Here we turn to 8 crystals of the CdI2 type. Their volume per atom and density, as calculated with MEAM in LAMMPS 22 Jul 2025, are listed in the table that follows. The mean atomic mass listed in the table follows from the formula of each crystal and does not depend on the calculations.

| crystal | volume per atom (Å³) | density (g/cm³) | mean atomic mass (u) |
|---|---|---|---|
| Co2Ni | 11.00 | 8.883 | 59 |
| MnFe2 | 11.91 | 7.742 | 56 |
| Ni2Cu | 11.20 | 8.946 | 60 |
| FeCo2 | 11.37 | 8.459 | 58 |
| Co2Cu | 11.39 | 8.815 | 60 |
| Ni2Pd | 12.48 | 9.926 | 75 |
| Al2Ni | 14.07 | 4.433 | 38 |
| Fe2Ni | 11.57 | 8.148 | 57 |

Of the crystals in the table, Ni2Pd has the highest density, 9.926 g/cm³, and Al2Ni the lowest, 4.433 g/cm³. On the whole, crystals with a higher mean atomic mass also tend to have a higher density, although the trend is not without exceptions.

The tendency does not hold for Co2Cu and Co2Ni. With a higher mean atomic mass (60 u against 59 u), Co2Cu still has a lower density (8.815 g/cm³ against 8.883 g/cm³). Dividing the mean atomic mass by the volume per atom gives the density. In units of u and Å³ this ratio must be multiplied by 1.6605 to express the density in g/cm³.